Table of outward shift of the neighbours and gap between filled and empty levels for point defects in crystals that contain silicon

The outward shift of the neighbours and gap between filled and empty levels given below were computed for 12 point defects in crystals that contain silicon at the PBEsol level, with VASP 6.6.1 used for all runs.

| crystal | crystal structure | defect | mean outward shift of neighbours (Å) | gap between filled and empty levels (eV) |
|---|---|---|---|---|
| Si3Bi4O12 | I-43d | Si vacancy, cell of 37 atoms | 0.218 | 0.00 |
| LiSi2N3 | Cmc2_1 | Si vacancy, cell of 35 atoms | 0.154 | 0.04 |
| Si3GeO8 | C2/m | Ge-on-Si antisite (site 2 of 2), cell of 36 atoms | 0.070 | 3.78 |
| MgZnSi2O6 | R3 | Mg vacancy, cell of 39 atoms | 0.065 | 0.00 |
| Co4Si3Ge | R3 | Si-on-Ge antisite, cell of 32 atoms | -0.025 | 0.00 |
| SiPbO3 | cubic perovskite | Si-on-Pb antisite, cell of 40 atoms | -0.048 | 1.59 |
| Si4SnC5 | I-4 | C vacancy (next to 3 Si and 1 Sn), cell of 29 atoms | -0.053 | 0.44 |
| Li2MgSi | P-43m | Si-on-Mg antisite (next to 8 Li, 2 Mg and 4 Si), cell of 32 atoms | -0.056 | 0.00 |
| Na2Si2Se5 | Cmcm | Si vacancy (site 1 of 2), cell of 35 atoms | -0.067 | 1.16 |
| Zn4Si3GeN8 | P1 | N vacancy (site 2 of 8), cell of 31 atoms | -0.068 | 0.10 |
| SiGe5N8 | Pm | Si-on-Ge antisite (site 4 of 5), cell of 28 atoms | -0.080 | 2.57 |
| Si3Ge4Sn3 | R3m | Ge vacancy (next to 3 Ge and 1 Sn), cell of 29 atoms | -0.349 | 0.00 |

No consistent tendency linking gap between filled and empty levels to outward shift of the neighbours can be made out from these data.